All 11 crystals that contain cobalt in the table were calculated in SevenNet with SevenNet-0, and the bulk modulus, elastic constant C11, elastic constant C44 and mean nearest-neighbour distance given are the resulting values.

| crystal | bulk modulus (GPa) | C11 (GPa) | C44 (GPa) | mean nearest-neighbour distance (Å) |
|---|---|---|---|---|
| Co2Rh (CdI2 type) | 214.67 | 353.2 | 52.88 | 2.48 |
| AlGaCoRu (P4mm) | 197.92 | 258.1 | 72.72 | 2.51 |
| Al4CoNiRu2 (R-3m) | 196.82 | 275.9 | 42.21 | 2.52 |
| TaCo6Ge6 (P6/mmm) | 181.55 | 224.4 | 24.39 | 2.45 |
| Al4CoNi2Ru (R-3m) | 173.43 | 251.2 | 37.89 | 2.49 |
| Al4CoAgRu2 (R-3m) | 165.32 | 243.1 | 48.91 | 2.49 |
| Hf3Co3SiGe2 (P-6) | 163.92 | 213.5 | 66.82 | 2.52 |
| Co2IrSi6 (I4/mmm) | 162.59 | 174.4 | 30.53 | 2.35 |
| Hf2Co (antifluorite) | 132.49 | 197.6 | 0.69 | 2.68 |
| ZrAl8Co4 (I4/mmm) | 131.58 | 238.7 | 35.40 | 2.52 |
| CoCu7 (P-6m2) | 117.22 | 178.2 | 12.86 | 2.37 |

Co2Rh has the highest bulk modulus in the table, at 214.67 GPa, while CoCu7 has the lowest bulk modulus, at 117.22 GPa. Broadly speaking, crystals whose elastic constant C11 is higher mostly have a higher bulk modulus too. Comparing Al4CoAgRu2 and TaCo6Ge6 shows an exception. The elastic constant C11 is higher for Al4CoAgRu2 (243.1 GPa) than for TaCo6Ge6 (224.4 GPa). The bulk modulus, however, is lower for Al4CoAgRu2 (165.32 GPa) than for TaCo6Ge6 (181.55 GPa).